Net spin moments per atom across crystals of three elements

Using VASP with rSCAN, we calculated the net spin moments per atom of 11 crystals of three elements. The table summarises these values. The mean atomic mass follows from the formula and does not depend on the calculations.

```
crystal    structure  net moment per atom (μB)  mean atomic mass (u)
CoAu2Sn      Heusler                       0.5                142.90
FePdSn2       P6/mmm                       0.7                 99.92
Co3Ni3Pt2      P-4m2                       1.1                 92.88
FeNiSn2       P6/mmm                       0.6                 87.99
TiTaCo2       P4/mmm                       0.7                 86.67
CrAuO2          R-3m                       0.8                 70.24
BiFeO3           R3c                       1.0                 62.56
Mn3GaN         Pm-3m                       2.1                 49.71
TiSbO3          P4mm                       0.2                 43.52
TiAl10W         P312                       0.1                 41.79
Cr3Fe2O8         R3m                       0.6                 30.44
```

For the net spin moment per atom, the two extremes are Mn3GaN, at 2.1 μB, and TiAl10W, at 0.1 μB. For this set of crystals, the mean atomic mass and the net spin moment per atom vary without any clear link between them. For the 3 crystals that contain titanium, the mean net spin moment per atom comes to 0.3 μB. The remaining crystals average 0.9 μB.